### Computed distance to the site's neighbours and change in volume per atom of point defects in crystals that contain molybdenum

The table below lists the distance to the site's neighbours and change in volume per atom of 8 point defects in crystals that contain molybdenum, all calculated with GFN1-xTB in tblite.

| crystal | crystal structure | defect | mean distance to neighbours (Å) | change in volume (%) |
|---|---|---|---|---|
| Mo4SeS7 | Cm | 7.14% Cl | 2.8272 | 2.2 |
| WMoS4 | P-3m1 | 12.5% Cl | 2.6747 | 1.6 |
| Mo2SeS3 | P3m1 | Cl-doped, cell of 24 atoms | 2.9127 | 1.5 |
| TaMo3S8 | P-6m2 | Cl-doped, cell of 36 atoms | 2.7657 | 0.9 |
| Ti4MoN5 | C2/m | C-doped, cell of 30 atoms | 2.1281 | 0.3 |
| NbMo3Se8 | Pmm2 | Cl-doped, cell of 24 atoms | 2.6233 | -0.9 |
| W3MoS8 | Pmm2 | N-doped, cell of 24 atoms | 2.0041 | -1.0 |
| WMoSe2S2 | P-6m2 | 12.5% As, +1.5% biaxial strain in the (0001) plane | 2.5815 | -1.1 |

If we compare the distance to the site's neighbours with the change in volume per atom, we find that the two rise together for the most part. One exception is Cl-doped Mo2SeS3 compared with Mo4SeS7 with 7.14% Cl. Although the distance to the site's neighbours of Cl-doped Mo2SeS3 is larger, at 2.9127 Å against 2.8272 Å, its change in volume per atom of 1.5 % is smaller than the 2.2 % of Mo4SeS7 with 7.14% Cl. The distance to the site's neighbours spans from 2.0041 Å for N-doped W3MoS8 up to 2.9127 Å for Cl-doped Mo2SeS3.